### Calculated gap between filled and empty levels and maximum atomic spin moment for point defects in crystals that contain oxygen

Using Quantum ESPRESSO 7.5 with PBE, we computed the gap between filled and empty levels and maximum atomic spin moment of 18 point defects in crystals that contain oxygen. The table gives the values.

| crystal | crystal structure | defect | gap between filled and empty levels (eV) | max. spin moment of an atom (μB) |
|---|---|---|---|---|
| ZrHf3O8 | I-42m | Cu interstitial, cell of 25 atoms | 0.351 | 0.1 |
| LaLuY2O6 | P3m1 | Sr-doped, cell of 30 atoms | 0.000 | 0.1 |
| Si3GeO8 | C2 | Li interstitial, cell of 25 atoms | 0.294 | 0.2 |
| La2AlGaO6 | R-3 | Pb-doped, cell of 40 atoms | 0.235 | 0.2 |
| YAgO2 | P6_3/mmc | Hg-doped, +1.2% biaxial strain in the (0001) plane, cell of 32 atoms | 0.184 | 0.2 |
| Be4TeO7 | F-43m | Be vacancy, cell of 47 atoms | 0.000 | 0.2 |
| ScAlO3 | R32 | 16.7% F | 0.261 | 0.3 |
| Mg5ZnO6 | C2/m | Mg vacancy (site 2 of 3), cell of 35 atoms | 0.000 | 0.3 |
| La2O3 | P-3m1 | La vacancy, +1% biaxial strain in the (0001) plane, cell of 29 atoms | 0.000 | 0.3 |
| LaYAl2O6 | R32 | Zr-doped, cell of 40 atoms | 0.000 | 0.4 |
| CaMoO4 | I4_1/a | 12.5% N | 0.475 | 0.5 |
| Li2NbSbO6 | R3 | Nb vacancy, cell of 39 atoms | 0.192 | 0.6 |
| ZrO2 | P4_2/nmc | 12.5% N | 0.617 | 0.6 |
| YAlO3 | P3m1 | 16.7% N | 0.000 | 0.6 |
| ZrCd2O4 | spinel | Zr vacancy, cell of 27 atoms | 0.000 | 0.7 |
| HfTiO4 | Pmn2_1 | Hf vacancy, cell of 23 atoms | 0.331 | 0.8 |
| CrAl3O6 | R3 | Sn-doped, cell of 40 atoms | 0.000 | 2.6 |
| NaFeO2 | C2/m | Cd-doped, cell of 32 atoms | 0.042 | 3.6 |

The gap between filled and empty levels did not follow the maximum atomic spin moment in any clear way here. We split the table into the 3 crystals that contain zirconium and the rest. Their mean gaps between filled and empty levels were 0.323 eV and 0.134 eV.